Calculated band gap and formation energy of crystals that contain oxygen

We calculate the band gap and formation energy of 6 crystals that contain oxygen with PBEsol, using GPAW, and collect the values in the table below. We take the mean atomic mass directly from the formula rather than from the calculations.

```
crystal                  mean atomic mass (u)  band gap (eV)  formation energy (eV/atom)
KCuO (I4/mmm)                           39.55           1.26                      -0.964
BaTiCO (P3m1)                           53.30           1.23                      -1.106
YTlAgAuO4 (P3m1)                        82.77           0.00                      -1.371
V2O5 (Pmm2)                             25.98           0.00                      -2.093
YVO3 (cubic perovskite)                 37.57           0.00                      -2.744
Ba2SrNb3O9 (Cmmm)                       52.33           0.00                      -2.954
```

The formation energy ranges from -2.954 eV/atom for Ba2SrNb3O9 to -0.964 eV/atom for KCuO. The formation energy and the band gap largely go together: a higher formation energy usually comes with a larger band gap.

These results say nothing about whether each crystal can actually be synthesised. Some exist only as computed structures.